### Formation energy and mean nearest-neighbour distance of crystals that contain silver

We calculated the formation energy and mean nearest-neighbour distance of 7 crystals that contain silver with PBE, using VASP 6.6.1, and collected the results in the table below. The mean atomic mass is not a calculated result. It follows from the formula.

```
crystal     structure  formation energy (eV/atom)  mean atomic mass (u)  mean nearest-neighbour distance (Å)
ZnAg2O2        P2_1/c                       −0.53                 62.62                               2.0608
Sr2Cd5Ag5       P-6m2                       −0.21                106.39                               2.9863
Li3Ag5           P3m1                       −0.09                 70.02                               2.8126
Cu3AgPt            Cm                       −0.01                 98.72                               2.5773
In3CuAg3Sn       Pmm2                        0.02                106.29                               2.8210
AgIr          WC type                        0.37                150.05                               2.7494
Ag2BC2         I4/mmm                        1.16                 50.11                               1.7774
```

By mean nearest-neighbour distance, Sr2Cd5Ag5 comes out on top with 2.9863 Å and Ag2BC2 at the bottom with 1.7774 Å. As a rule, a higher mean atomic mass comes with a larger mean nearest-neighbour distance here, with some exceptions. AgIr and In3CuAg3Sn run the other way. The mean atomic mass of AgIr, at 150.05 u, is higher than the 106.29 u of In3CuAg3Sn, yet the mean nearest-neighbour distance of AgIr is smaller, at 2.7494 Å against 2.8210 Å.